Calculated band gaps of crystals of space group Cm

This table holds calculated band gaps for 12 crystals of space group Cm. The calculations used r2SCAN and were run in VASP 6.6.1. Relaxation of the structures was done earlier with PBEsol, not with the method used here. Mean atomic mass comes from the chemical formula, not from the calculations.

```
crystal      band gap (eV)  mean atomic mass (u)
Al2GaBN4               3.9                  23.8
Y3ScSi6N8O6            3.1                  28.7
HfGe3O8                2.7                  43.7
Al2GaInN4              2.2                  36.8
HfW2SnN4O4             1.7                  65.4
ZrHfW2N4O4             1.4                  63.1
RbKSe3                 0.9                  72.3
Al4Ni3                 0.0                  40.6
Ta3AsP2                0.0                 113.3
Ni8Si7Ge               0.0                  46.2
Pd8Si7Ge               0.0                  70.0
Pt8Si7Ge               0.0                 114.4
```

In most cases, the crystal with the higher mean atomic mass has the smaller band gap. The tendency does not hold for HfW2SnN4O4 and Al4Ni3. Here HfW2SnN4O4 has the higher mean atomic mass, 65.4 u against 40.6 u, but a larger band gap, 1.7 eV against 0.0 eV. Another case is RbKSe3 compared with Ni8Si7Ge. RbKSe3 has the higher mean atomic mass of the two, 72.3 u, while Ni8Si7Ge has 46.2 u. However, the band gap of RbKSe3 is 0.9 eV, which is larger than the value for Ni8Si7Ge, 0.0 eV. The mean band gap is 2.5 eV for crystals that contain nitrogen, of which there are 5. For the rest it is 0.5 eV.

Not all of these crystals are known to be makeable. The calculations do not settle this, and some exist only on paper.